The values of mean nearest-neighbour distance and density shown here for 9 crystals that contain silver were obtained from calculations with PBE+D3, run in CP2K 2026.2. The mean atomic mass in the table comes from the formula of each crystal rather than from the calculations.

| crystal | structure | mean nearest-neighbour distance (Å) | density (g/cm³) | mean atomic mass (u) |
|---|---|---|---|---|
| Ag2Se | Pn-3m | 2.45 | 5.4 | 98.24 |
| GaAgSe2 | Ama2 | 2.46 | 5.5 | 83.88 |
| CuAgSnSe3 | Cm | 2.47 | 5.7 | 87.84 |
| Ag2P2Te5S | C2 | 2.52 | 5.6 | 94.77 |
| LiAgSnAs2 | P-4m2 | 2.64 | 5.5 | 76.67 |
| LiAg2 | P2/m | 2.68 | 7.9 | 74.23 |
| AgAuTe4 | P2/c | 2.74 | 8.1 | 135.87 |
| Al5Ag | P2/m | 2.80 | 4.2 | 40.46 |
| KCuAgI3 | Pmm2 | 2.89 | 4.8 | 98.54 |

Within this set, there is no evident tendency linking density with mean nearest-neighbour distance. The calculations describe the crystals as given, but they cannot show whether each one can be made, and some have so far existed only on paper.